## Calculated density, mean nearest-neighbour distance, formation energy and maximum atomic spin moment of crystals that contain iron

Below are density, mean nearest-neighbour distance, formation energy and maximum atomic spin moment of 6 crystals that contain iron. All values were calculated with PBEsol in VASP 6.6.1.

| crystal | structure | density (g/cm³) | mean nearest-neighbour distance (Å) | formation energy (eV/atom) | max. spin moment of an atom (μB) |
|---|---|---|---|---|---|
| NbMn2FeO6 | R3 | 5.7 | 1.9710 | -1.829 | 4.00 |
| MnFeNi3Pt3 | P4mm | 14.3 | 2.5416 | -0.155 | 3.41 |
| MnFeNiPd | Pmm2 | 9.2 | 2.5268 | 0.031 | 3.36 |
| ZnFe2Co4Si | P4/nmm | 8.4 | 2.3876 | -0.262 | 2.70 |
| MnFe2Ni3 | P2/m | 8.8 | 2.4474 | -0.009 | 2.45 |
| Mn2Fe5Co | C2/m | 8.6 | 2.3961 | 0.061 | 2.24 |

MnFeNi3Pt3 has the largest mean nearest-neighbour distance in the table, 2.5416 Å, and NbMn2FeO6 the smallest, 1.9710 Å. Sorted by the mean nearest-neighbour distance, the crystals stand in exactly the same order as sorted by the density. For MnFeNi3Pt3 and MnFeNiPd the mean nearest-neighbour distance is close, 2.5416 Å and 2.5268 Å, while the density is clearly apart, 14.3 g/cm³ and 9.2 g/cm³. Some of these crystals exist only on paper. Calculations like these do not tell whether all of them can be made.